# Summary of c-axis lattice thermal conductivity at 300 K and maximum zone-centre phonon frequency without LO shift for crystals that contain aluminium

The following table summarises c-axis lattice thermal conductivity at 300 K and maximum zone-centre phonon frequency without LO shift for 6 crystals that contain aluminium. The values were computed in VASP 6.6.1 at the PBEsol level.

```
crystal	c-axis lattice thermal conductivity at 300 K (W/(m K))	max. phonon at Γ, no LO shift (cm⁻¹)
Al3GaAs2P2 (P-4m2)	30.85	430.81
Al3GaAs2N2 (P-4m2)	8.76	539.72
AlAuO2 (P6_3/mmc)	33.79	773.97
AlGaBi2 (R3m)	12.41	281.94
Ga3AlN4 (P3m1)	108.85	756.96
AlAsO4 (I-4)	5.04	949.17
```

No clear relation between the c-axis lattice thermal conductivity at 300 K and the maximum zone-centre phonon frequency without LO shift is found in this table. At the ends of the range of the maximum zone-centre phonon frequency without LO shift stand AlAsO4 (949.17 cm⁻¹) and AlGaBi2 (281.94 cm⁻¹).